This table gives the Young's modulus, product of resistivity and mean free path and elastic constant C44 of 6 crystals with the Heusler structure. The values are results of calculations with PBE in VASP.

<table>
<tr><th>crystal</th><th>Young's modulus (GPa)</th><th>resistivity × mean free path (×10⁻¹⁶ Ω m²)</th><th>C44 (GPa)</th></tr>
<tr><td>TiTaMo2</td><td>126</td><td>5.05</td><td>36.19</td></tr>
<tr><td>LiAg2Sn</td><td>49</td><td>12.68</td><td>39.09</td></tr>
<tr><td>ScInPd2</td><td>104</td><td>10.11</td><td>60.50</td></tr>
<tr><td>LiIn2Rh</td><td>98</td><td>9.61</td><td>62.90</td></tr>
<tr><td>Al2NiRu</td><td>222</td><td>12.95</td><td>114.43</td></tr>
<tr><td>MnGaCo2</td><td>227</td><td>24.21</td><td>143.21</td></tr>
</table>

Of all entries, MnGaCo2 has the largest product of resistivity and mean free path (24.21 ×10⁻¹⁶ Ω m²). At the other end stands TiTaMo2, with 5.05 ×10⁻¹⁶ Ω m². On the whole, the elastic constant C44 is higher where the product of resistivity and mean free path is larger. This is a tendency, not a law. Compare LiAg2Sn and LiIn2Rh. The product of resistivity and mean free path of LiAg2Sn is larger, at 12.68 ×10⁻¹⁶ Ω m² against 9.61 ×10⁻¹⁶ Ω m². Yet its elastic constant C44 is lower: 39.09 GPa against 62.90 GPa.